**Calculated mean nearest-neighbour distance, formation energy and effective electron mass for crystals that contain zinc**

For 20 crystals that contain zinc, we calculated the mean nearest-neighbour distance, formation energy and effective electron mass with LDA in CP2K, and the results are listed in the table.

| crystal | mean nearest-neighbour distance (Å) | formation energy (eV/atom) | electron mass (mₑ) |
|---|---|---|---|
| V2Zn2O7 (C2/m) | 1.758 | −2.26 | 1.290 |
| V2ZnCdO7 (C2) | 1.773 | −2.19 | 1.802 |
| ZnAlInO4 (R3m) | 1.930 | −2.30 | 0.264 |
| Zn3GeO4 (R3m) | 1.952 | −1.44 | 0.162 |
| Zn2GaIn3O8 (Cm) | 1.990 | −1.79 | 0.165 |
| Mg2ZnCd2O5 (Cm) | 2.000 | −1.84 | 0.175 |
| ZnCdSn2O4 (Imm2) | 2.072 | −1.17 | 0.799 |
| Zn2AlAgS3O (Cm) | 2.074 | −1.09 | 0.186 |
| ZnSn3O4 (Pmm2) | 2.088 | −1.32 | 0.449 |
| Zn3Br4F2 (I4/mmm) | 2.211 | −1.43 | 0.257 |
| ZnHgS2 (P3m1) | 2.354 | −0.57 | 0.056 |
| Zn4TeSeS2 (Pm) | 2.360 | −0.70 | 0.126 |
| Zn6Te3SeS2 (P-4m2) | 2.434 | −0.59 | 0.107 |
| ZnCd5SeS5 (P2) | 2.437 | −0.68 | 0.094 |
| Mg2ZnCl6 (C2/m) | 2.446 | −1.78 | 0.368 |
| Mg2Zn2CdSe5 (I-4m2) | 2.489 | −0.83 | 0.112 |
| ZnCdBr2Cl2 (Cm) | 2.522 | −1.22 | 0.273 |
| Zn6Te5Se (P-4m2) | 2.568 | −0.46 | 0.089 |
| Mg6ZnGeSe8 (C2/m) | 2.693 | −0.97 | 0.238 |
| ZnCd3Te4 (P3m1) | 2.725 | −0.36 | 0.065 |

The highest formation energy in the table belongs to ZnCd3Te4, at −0.36 eV/atom, and the lowest to ZnAlInO4, at −2.30 eV/atom. You will see that formation energy and mean nearest-neighbour distance tend to rise together: where the formation energy is higher, the mean nearest-neighbour distance is mostly larger as well. A counterexample is Zn2AlAgS3O, which has a higher formation energy than Mg2ZnCl6 (−1.09 eV/atom against −1.78 eV/atom) and still a mean nearest-neighbour distance that is smaller (2.074 Å against 2.446 Å). If we split the table, the 4 crystals that contain tellurium average −0.53 eV/atom in formation energy, and the rest average −1.43 eV/atom. With −1.79 eV/atom and −1.78 eV/atom, Zn2GaIn3O8 and Mg2ZnCl6 are almost equal in formation energy, yet the mean nearest-neighbour distance is 1.990 Å for Zn2GaIn3O8 and 2.446 Å for Mg2ZnCl6.